A computational survey of effective hole mass, band gap and volume per atom in crystals that contain lutetium

For 9 crystals that contain lutetium, the effective hole mass, band gap and volume per atom were determined by calculation. The method was r2SCAN and the code was the unnamed code.

```
crystal                hole mass (mₑ)  band gap (eV)  volume per atom (Å³)
LuScSi2O7 (C2)                  3.104            5.3                  12.0
Lu3AlO6 (R-3)                   2.076            5.0                  12.4
LaLu2BiO6 (P-3m1)               1.619            1.5                  15.9
LaLuAl2O6 (I-42m)               1.114            4.4                  10.4
GdLu4Y3O12 (Pm)                 1.043            4.3                  13.5
Cs3La2LuS6 (C2/m)               0.760            2.7                  31.2
LuAuO2 (P6_3/mmc)               0.709            2.7                  15.6
LuNiSb (half-Heusler)           0.211            0.3                  20.1
Na2LiLu3Rh3Sb3 (Imm2)           0.171            0.4                  18.4
```

In broad terms, the band gap tends to be larger where the effective hole mass is larger. LaLu2BiO6 and GdLu4Y3O12 run counter to this tendency. The effective hole mass of LaLu2BiO6 (1.619 mₑ) exceeds that of GdLu4Y3O12 (1.043 mₑ), whereas the band gap of LaLu2BiO6 (1.5 eV) is smaller than that of GdLu4Y3O12 (4.3 eV).